The table brings together 9 crystals of space group R3m and their elastic constant C44 and volume per atom, every figure the result of a calculation with GFN1-xTB, run in tblite 0.8.0.

\begin{tabular}{lrr}
\hline
crystal & C44 (GPa) & volume per atom (Å³) \\
\hline
HfTi3CN3 & 109.0 & 9.783 \\
B5SbAs2P2 & 103.8 & 13.292 \\
GaAlP2 & 33.3 & 21.937 \\
Ga7As3P4 & 31.4 & 23.066 \\
Al2GaIn2P5 & 27.4 & 23.465 \\
Al3GaIn3P7 & 26.4 & 23.613 \\
Ga4SbAs2P & 23.3 & 24.787 \\
SiGe3Sn6 & 12.0 & 29.476 \\
GeSn9 & 16.8 & 33.122 \\
\hline
\end{tabular}

The elastic constant C44 and the volume per atom pull in opposite directions for most of these crystals, a higher elastic constant C44 generally coming with a smaller volume per atom. One pair that breaks the pattern is GeSn9 and SiGe3Sn6. Although GeSn9 has a higher elastic constant C44 (16.8 GPa, compared with 12.0 GPa for SiGe3Sn6), its volume per atom is larger (33.122 Å³, compared with 29.476 Å³).